The table below lists the change in volume per atom and substitution energy of 10 zirconium-doped crystals, all calculated with PET-MAD-S 1.6 in UPET.

| crystal | crystal structure | defect | change in volume (%) | substitution energy (eV) |
|---|---|---|---|---|
| Rh | fcc | Zr-doped, cell of 27 atoms | 1.359 | −2.5 |
| TaNbC2 | Cm | Zr-doped, cell of 24 atoms | 0.948 | −0.8 |
| BaSr2Ti3O9 | P-3m1 | Zr-doped, cell of 30 atoms | 2.924 | −0.5 |
| HfAl2 | P6_3/mmc | Zr-doped, cell of 36 atoms | 0.213 | −0.3 |
| TaNbO5 | Pm | Zr-doped, cell of 28 atoms | 1.666 | −0.3 |
| Ti4Si3Ge | Fmmm | Zr-doped, cell of 32 atoms | 1.518 | 0.2 |
| Nb | bcc | Zr-doped, cell of 32 atoms | 0.695 | 0.2 |
| TaNb3 | Fm-3m | Zr-doped, cell of 32 atoms | 0.642 | 0.2 |
| WSi2 | I4/mmm | Zr-doped, cell of 27 atoms | 2.176 | 0.5 |
| TiRu | CsCl type | Zr-doped, cell of 32 atoms | 1.310 | 0.5 |

Knowing the substitution energy of a crystal in this table tells us little about its change in volume per atom.

The defects are neutral, and their energies are for atoms exchanged with the pure elements.